For this part of the report, 11 crystals of four elements were calculated with PBEsol in VASP, and their formation energy, density and volume per atom are given in the table. No calculation was needed for the mean atomic mass, as it was obtained from the formula of each crystal.

<table>
<tr><th>crystal</th><th>structure</th><th>mean atomic mass (u)</th><th>formation energy (eV/atom)</th><th>density (g/cm³)</th><th>volume per atom (Å³)</th></tr>
<tr><td>Ti2Cr2CN3</td><td>Cmmm</td><td>32</td><td>−1.055</td><td>5.9</td><td>8.90</td></tr>
<tr><td>Ca2TiMnO6</td><td>P4/mmm</td><td>28</td><td>−2.781</td><td>4.3</td><td>10.78</td></tr>
<tr><td>Zn2CdHgTe4</td><td>Cm</td><td>119</td><td>−0.322</td><td>6.4</td><td>30.99</td></tr>
<tr><td>Hf2TiCN2</td><td>I4mm</td><td>74</td><td>−1.646</td><td>11.1</td><td>11.04</td></tr>
<tr><td>BaSnTeO2</td><td>P4/mmm</td><td>83</td><td>−1.149</td><td>6.3</td><td>21.98</td></tr>
<tr><td>AlGa2AsN2</td><td>Pm</td><td>45</td><td>−0.409</td><td>4.9</td><td>15.08</td></tr>
<tr><td>Ca2CuCl2O2</td><td>I4/mmm</td><td>35</td><td>−2.142</td><td>3.7</td><td>15.62</td></tr>
<tr><td>Cs2AuAsI6</td><td>P4/mmm</td><td>130</td><td>−0.878</td><td>5.6</td><td>38.26</td></tr>
<tr><td>Mg2NbBiN4</td><td>I-4m2</td><td>51</td><td>−0.484</td><td>7.1</td><td>11.94</td></tr>
<tr><td>BaSrSn2S6</td><td>P-6m2</td><td>65</td><td>−1.002</td><td>4.4</td><td>24.77</td></tr>
<tr><td>SrLi2PbH6</td><td>P4/mmm</td><td>31</td><td>−0.221</td><td>5.0</td><td>10.48</td></tr>
</table>

The largest volume per atom in the table was found for Cs2AuAsI6, at 38.26 Å³, while the smallest volume per atom was that of Ti2Cr2CN3, at 8.90 Å³. I found that a larger volume per atom usually went together with a higher mean atomic mass. The trend was broken by Ca2CuCl2O2 and Hf2TiCN2: although the volume per atom of Ca2CuCl2O2 (15.62 Å³) was larger than that of Hf2TiCN2 (11.04 Å³), its mean atomic mass (35 u) was lower than that of Hf2TiCN2 (74 u). Another exception was Ca2TiMnO6 compared with Ti2Cr2CN3. With 10.78 Å³, Ca2TiMnO6 had the larger volume per atom (against 8.90 Å³ for Ti2Cr2CN3), yet we obtained a lower mean atomic mass for Ca2TiMnO6, 28 u against 32 u. The 3 crystals that contain titanium had a mean volume per atom of 10.24 Å³, while the mean for the remaining crystals was 21.14 Å³. These calculations did not show whether all of these crystals can actually be made, and some of them exist only on paper.